## Results for aluminium vacancies: defect formation energy and maximum shift of a host atom

For each of 7 aluminium vacancies, the defect formation energy and maximum shift of a host atom were calculated with SevenNet-0 using SevenNet 0.13.0 and are given in the table below.

\begin{tabular}{lrrrr}
\hline
crystal & crystal structure & defect & defect formation energy (eV) & max. shift of a host atom (Å) \\
\hline
Ti2AlCuO6 & R3 & Al vacancy, cell of 39 atoms & 5.218 & 0.354 \\
AlP & zinc blende & Al vacancy, cell of 53 atoms & 3.092 & 0.274 \\
Al3InO6 & R3 & Al vacancy (site 2 of 3), cell of 39 atoms & 11.305 & 0.269 \\
LaAlO3 & R-3c & Al vacancy, cell of 39 atoms & 11.289 & 0.093 \\
AlFe2B2 & Cmmm & Al vacancy, cell of 24 atoms & 2.016 & 0.074 \\
Al5Ga3Au4 & P-43m & Al vacancy (site 2 of 3), cell of 23 atoms & 0.856 & 0.066 \\
MgAlB4 & Immm & Al vacancy, cell of 23 atoms & 1.146 & 0.033 \\
\hline
\end{tabular}

- Of all entries, the Al vacancy in Ti2AlCuO6 has the largest maximum shift of a host atom (0.354 Å). The smallest belongs to the Al vacancy in MgAlB4 (0.033 Å).
- The defect formation energy and the maximum shift of a host atom tend to rise together. Where the defect formation energy is higher, the maximum shift of a host atom is mostly larger.
- The tendency does not hold for the Al vacancy in Al3InO6 and the Al vacancy in Ti2AlCuO6. Although the Al vacancy in Al3InO6 has the higher defect formation energy, 11.305 eV against 5.218 eV, its maximum shift of a host atom of 0.269 Å is smaller than the 0.354 Å of the Al vacancy in Ti2AlCuO6.
- Averaged over the 3 crystals that contain oxygen, the maximum shift of a host atom is 0.239 Å. Over the remaining crystals it is 0.112 Å.